### Table of surface energy and mean nearest-neighbour distance, films with (110) faces

The table holds calculated surface energy and mean nearest-neighbour distance of 14 films with (110) faces. Method: PET-OMAD-S. Program: UPET.

\begin{tabular}{lrrrr}
\hline
crystal & crystal structure & film & surface energy (J/m²) & mean nearest-neighbour distance (Å) \\
\hline
LiI(110) & rock salt & 12.8 Å & 0.214 & 2.801 \\
YPbPS(110) & P4/mmm & 11.5 Å & 0.481 & 2.783 \\
GaBi(110) & zinc blende & 9.0 Å & 0.354 & 2.732 \\
NaAgCl2(110) & P4/mmm & 11.0 Å & 0.160 & 2.704 \\
ZnSnP2(110) & I-42d & 6.0 Å & 0.832 & 2.371 \\
AlCuSe2(110) & I-42d & 8.0 Å & 0.426 & 2.351 \\
HfTaB2(110) & P4/mmm & 4.7 Å & 2.217 & 2.270 \\
YScN2(110) & P4/mmm & 11.7 Å & 1.068 & 2.262 \\
HfTa2C3(110) & I4/mmm & 9.0 Å & 1.692 & 2.168 \\
MgTaN2(110) & P4/mmm & 6.5 Å & 1.204 & 2.110 \\
HfTi2N3(110) & I4/mmm & 8.7 Å & 1.338 & 2.064 \\
In2Ge2O7(110) & C2/m & 15.9 Å & 0.966 & 1.826 \\
SiO2(110) & C222\_1 & 13.1 Å & 1.796 & 1.589 \\
BN(110) & zinc blende & 7.6 Å & 3.028 & 1.509 \\
\hline
\end{tabular}

BN(110) has the highest surface energy in the table, 3.028 J/m². The lowest surface energy belongs to NaAgCl2(110), with 0.160 J/m². A larger mean nearest-neighbour distance mostly goes with a lower surface energy. HfTaB2(110) does not follow this. Its mean nearest-neighbour distance is larger than that of In2Ge2O7(110), 2.270 Å against 1.826 Å. Yet its surface energy is higher: 2.217 J/m² against 0.966 J/m².